## Table of change in volume per atom, distance to the site's neighbours and density of states near the Fermi level for nickel-doped crystals

Below are 10 nickel-doped crystals with their change in volume per atom, distance to the site's neighbours and density of states near the Fermi level. All values are calculated, with r2SCAN+rVV10 in the unnamed code.

```
crystal  crystal structure                      defect  change in volume (%)  mean distance to neighbours (Å)  DOS within 0.4 eV of the Fermi level (states/eV per atom)
Ru2B3             P6_3/mmc  Ni-doped, cell of 40 atoms                -0.581                             2.13                                                       0.22
Rh3Se8                 R-3  Ni-doped, cell of 33 atoms                -0.280                             2.50                                                       0.27
AlCuPt2             P4/mmm  Ni-doped, cell of 32 atoms                -0.216                             2.67                                                       0.29
Sb                    R-3m  Ni-doped, cell of 32 atoms                -3.506                             2.73                                                       0.33
CaLiSn               P-6m2  Ni-doped, cell of 36 atoms                -1.156                             2.67                                                       0.48
ThAl2          cubic Laves  Ni-doped, cell of 24 atoms                -1.813                             2.72                                                       0.77
GaFe3                Fm-3m  Ni-doped, cell of 32 atoms                -0.162                             2.48                                                       0.79
Ru                     fcc  Ni-doped, cell of 27 atoms                -0.698                             2.67                                                       0.99
Ti                     hcp  Ni-doped, cell of 36 atoms                -1.417                             2.83                                                       1.14
Rh                     fcc  Ni-doped, cell of 27 atoms                -0.704                             2.66                                                       1.38
```

- The distance to the site's neighbours of Ni-doped Ti, 2.83 Å, is the largest in the table, and that of Ni-doped Ru2B3, 2.13 Å, is the smallest.
- As a rule, the distance to the site's neighbours falls as the change in volume per atom rises in this table, though not in every case.
- The tendency does not hold for Ni-doped AlCuPt2 and Ni-doped Ru2B3. The change in volume per atom of Ni-doped AlCuPt2 is larger (-0.216 % against -0.581 %), but its distance to the site's neighbours (2.67 Å) is larger than that of Ni-doped Ru2B3 (2.13 Å).